Density of states near the Fermi level, surface energy and mean nearest-neighbour distance of films with (001) faces that contain germanium

The density of states near the Fermi level, surface energy and mean nearest-neighbour distance shown here for 8 films with (001) faces that contain germanium were obtained by calculation, with PBE as the method and VASP as the program.

| crystal | crystal structure | film | DOS within 0.2 eV of the Fermi level (states/eV per atom) | surface energy (J/m²) | mean nearest-neighbour distance (Å) |
|---|---|---|---|---|---|
| W2Si3Ge(001) | Imma | 4.0 Å | 1.01 | 1.978 | 2.520 |
| FeMoGe2(001) | P2_1 | 9.8 Å | 0.79 | 1.779 | 2.399 |
| HfVGe(001) | I4/mmm | 14.4 Å | 0.67 | 1.865 | 2.651 |
| Ta3Si4Ge2(001) | C2 | 13.3 Å | 0.65 | 1.973 | 2.601 |
| Ta3Si5Ge(001) | C2 | 19.9 Å | 0.54 | 2.353 | 2.573 |
| NiGe(001) | Pnma | 11.7 Å | 0.49 | 1.373 | 2.364 |
| NiPd2IrGe2(001) | P-4m2 | 19.3 Å | 0.46 | 1.155 | 2.485 |
| Ni2SiGe(001) | P2_1 | 9.4 Å | 0.33 | 0.698 | 2.312 |

The density of states near the Fermi level spans from 0.33 states/eV per atom for Ni2SiGe(001) up to 1.01 states/eV per atom for W2Si3Ge(001). On the whole, crystals with a higher density of states near the Fermi level also have a higher surface energy, though the pattern is not without exceptions.

The tendency does not always hold. For FeMoGe2(001) the density of states near the Fermi level is 0.79 states/eV per atom, for Ta3Si5Ge(001) it is 0.54 states/eV per atom. The surface energy of FeMoGe2(001) is 1.779 J/m², which is lower than the 2.353 J/m² of Ta3Si5Ge(001). Averaged over the 3 crystals that contain nickel, the density of states near the Fermi level comes to 0.43 states/eV per atom. For the remaining crystals the mean is 0.73 states/eV per atom.